This file holds minimum direct gaps for 7 crystals of three elements. The values come from DD-RSH-CAM calculations run in VASP. Structure relaxation was done with r2SCAN+D3(BJ) prior to the calculations listed here. Unlike the other values, the mean atomic mass does not come from the calculations. It is fixed by the formula.

| crystal | mean atomic mass (u) | minimum direct gap (eV) |
|---|---|---|
| In2SeS (R3m) | 85.17 | 1.546 |
| BiTeI (P3m1) | 154.49 | 1.774 |
| Ga2SeS (R3m) | 62.62 | 2.509 |
| Al2SeS (R3m) | 41.25 | 3.550 |
| SeCO (R3m) | 35.66 | 7.284 |
| ZnH6C2 (P2_1/c) | 10.61 | 7.396 |
| CSO (R3m) | 20.02 | 8.535 |

The table shows a trend. Where the minimum direct gap is larger, the mean atomic mass is mostly lower. BiTeI is an exception. Its minimum direct gap is larger than that of In2SeS (1.774 eV against 1.546 eV). Yet its mean atomic mass is higher: 154.49 u against 85.17 u. Mean minimum direct gap: 7.738 eV for the 3 crystals that contain carbon, 2.345 eV for the others. Series with one element going down a group: Al2SeS 3.550 eV, Ga2SeS 2.509 eV, In2SeS 1.546 eV. Each step gives a lower value of minimum direct gap.